Crystals that contain gallium and their calculated formation energy, minimum direct gap and volume per atom

We consider 10 crystals that contain gallium. Their formation energy, minimum direct gap and volume per atom were calculated at the r2SCAN+rVV10 level with the unnamed plane-wave code and are listed in the table.

```
crystal     structure  formation energy (eV/atom)  minimum direct gap (eV)  volume per atom (Å³)
Ga3As2P          Imm2                       -0.46                     1.45                 21.65
AlGa2As2P          Pm                       -0.52                     1.68                 21.75
Ga3InTeSe3       P3m1                       -0.58                     0.85                 27.21
V3Ga3N8           P-6                       -0.67                     0.77                 12.81
Al4GaP5          Imm2                       -0.69                     1.89                 20.38
AlGa5N6          P3m1                       -0.87                     2.62                 11.15
Sc3GaInN5         R3m                       -1.38                     2.11                 11.15
GaIn3O6            R3                       -1.94                     2.16                 11.79
Ba2TaGaO6       Fm-3m                       -3.09                     4.46                 12.98
LaSc2GaO6          R3                       -3.40                     4.93                 11.91
```

Crystals with a larger volume per atom tend to have a higher formation energy as well, although the trend is not strict. Ba2TaGaO6 runs against this trend. Its volume per atom is larger than that of AlGa5N6 (12.98 Å³ against 11.15 Å³), yet its formation energy is lower (-3.09 eV/atom against -0.87 eV/atom). For V3Ga3N8 and Ba2TaGaO6, the volume per atom is nearly the same, 12.81 Å³ and 12.98 Å³, whereas the formation energy differs clearly, -0.67 eV/atom compared with -3.09 eV/atom. The 3 crystals that contain phosphorus have a mean volume per atom of 21.26 Å³, the others one of 14.14 Å³.